This table contains 8 point defects in crystals that contain bismuth. Their gap between filled and empty levels and maximum atomic spin moment were not taken from experiment but calculated with r2SCAN in VASP.

| crystal | crystal structure | defect | gap between filled and empty levels (eV) | max. spin moment of an atom (μB) |
|---|---|---|---|---|
| Mg2BiAsO6 | Cmcm | 4.17% P | 1.2 | 0.33 |
| LaPtBi | half-Heusler | B interstitial, cell of 25 atoms | 0.0 | 0.30 |
| PbBiSbO6 | P312 | Sb interstitial, cell of 28 atoms | 0.0 | 0.07 |
| LuAl2BiO6 | R3 | Ge-doped, cell of 40 atoms | 1.0 | 0.32 |
| AlBiO3 | R3c | Ti-doped, cell of 40 atoms | 0.9 | 0.88 |
| Na3Bi | Fm-3m | Bi vacancy, cell of 31 atoms | 0.0 | 0.01 |
| InBiO3 | R3c | Ge-doped, cell of 40 atoms | 1.2 | 0.35 |
| NbIr2BiS8 | – | Ir vacancy (site 2 of 2), sheet, cell of 35 atoms | 0.2 | 0.27 |

The maximum atomic spin moment ranges from 0.01 μB for the Bi vacancy in Na3Bi to 0.88 μB for Ti-doped AlBiO3. A tendency is seen for the gap between filled and empty levels to be larger where the maximum atomic spin moment is larger. One deviation is found for Ti-doped AlBiO3 and Mg2BiAsO6 with 4.17% P. The maximum atomic spin moment is 0.88 μB for Ti-doped AlBiO3 and 0.33 μB for Mg2BiAsO6 with 4.17% P, while the gap between filled and empty levels is 0.9 eV and 1.2 eV, so the gap between filled and empty levels of Ti-doped AlBiO3 is smaller despite its larger maximum atomic spin moment.